**A table of formation energy and mean nearest-neighbour distance for crystals of four elements**

Here are the formation energy and mean nearest-neighbour distance I calculated for 13 crystals of four elements, using r2SCAN as implemented in VASP 6.6.1.

```
crystal,formation energy (eV/atom),mean nearest-neighbour distance (Å)
SnPbTeS (Pmmn),-0.4302,2.9778
InCu2Au2Sb (I4mm),-0.0891,2.6970
AlGa3Ag4Se8 (C2),-0.5898,2.4710
NaAsNCl (R3m),-0.4006,2.3632
Ni2Pd2Si3Ge (Pm),-0.4033,2.3617
Ba2YTaO6 (P4/mmm),-3.3756,2.2166
Ta2Nb2CN3 (P4/mmm),-0.9972,2.2106
Ba2AgSbO6 (I4/m),-1.9621,2.1570
Ba2AlOsO6 (Fm-3m),-2.5642,2.1318
Y2Cu3BiO6 (C2/m),-2.0735,1.9417
HfTi2VO8 (Pmm2),-3.1650,1.9278
LiVPO5 (Aem2),-2.5934,1.6164
NaCNO (R3m),-1.0841,1.5037
```

The formation energy ranges from -3.3756 eV/atom for Ba2YTaO6 up to -0.0891 eV/atom for InCu2Au2Sb. The mean nearest-neighbour distance and the formation energy broadly go together here, so that a larger mean nearest-neighbour distance usually comes with a higher formation energy. An example that does not follow the pattern is Ba2YTaO6, whose mean nearest-neighbour distance of 2.2166 Å exceeds the 1.5037 Å of NaCNO, while the formation energy of Ba2YTaO6 (-3.3756 eV/atom) is lower than that of NaCNO (-1.0841 eV/atom). For Ba2YTaO6 and Ta2Nb2CN3 the mean nearest-neighbour distance is nearly the same, 2.2166 Å against 2.2106 Å, whereas the formation energy differs markedly, -3.3756 eV/atom against -0.9972 eV/atom.